The formation energy, c-axis Drude plasma energy and volume per atom tabulated here were calculated for 15 crystals of space group P3m1. The calculations used PBEsol and were run in VASP.

```
crystal    formation energy (eV/atom)  c-axis Drude plasma energy (eV)  volume per atom (Å³)
Ga3AsN2                       -0.2193                            1.966                  14.6
AlCuPt2                       -0.3263                            3.432                  14.0
InNi3AgBi                      0.0504                            3.721                  15.3
AgPt2Ru                        0.1731                            4.092                  15.0
AgRh2Ru                        0.2087                            4.345                  14.2
Ta2V2CN                       -0.7672                            4.356                  12.0
Ta3MoC2                       -0.5388                            4.455                  13.3
NbCrSi                         0.1710                            4.538                  14.6
Al3NiCu                       -0.4362                            5.053                  14.0
Cu3AgPt2                      -0.0639                            5.638                  13.6
TiTa3N2                       -1.1110                            5.861                  12.9
InCuAuBi                      -0.0633                            6.149                  21.4
Al2CuIr                       -0.1484                            6.478                  14.1
CuAuBiSb                      -0.0175                            7.038                  21.9
Al2CuPt                       -0.2604                            7.170                  14.5
```

- In terms of c-axis Drude plasma energy, Al2CuPt (7.170 eV) and Ga3AsN2 (1.966 eV) mark the two ends of the range.
- Within this set, knowing the formation energy of a crystal says little about its c-axis Drude plasma energy.
- Averaged over the 7 crystals that contain copper, the c-axis Drude plasma energy is 5.851 eV. For the remaining crystals the average is 4.167 eV.